I calculated the band gaps of 8 crystals that contain silicon with BLYP in SIESTA 5.4.2, and the table below lists the results. The geometries come from an earlier relaxation with r2SCAN. I did not calculate the mean atomic mass. It comes from the chemical formula alone.

```
crystal             band gap (eV)  mean atomic mass (u)
VMo4Si2Ge (I4/mcm)            0.0                    70
ZrTi2TaSi4 (Pmmm)             0.0                    60
Hf3TaSiC (Aem2)               0.0                   126
NiAgPt2Si4 (Pm)               0.0                    84
HfWSi2O8 (Imm2)               0.2                    46
SiGeP2O (P2_1)                1.3                    36
SnSiO4 (P-3m1)                1.6                    35
Si3GeO8 (Cmmm)                3.9                    24
```

As a rule, a larger band gap goes with a lower mean atomic mass in this table. For the 4 entries that contain oxygen, the mean band gap comes to 1.8 eV, compared with 0.0 eV for all others.

Keep in mind that calculations of this kind do not establish that the crystals can be made. Some exist only on paper.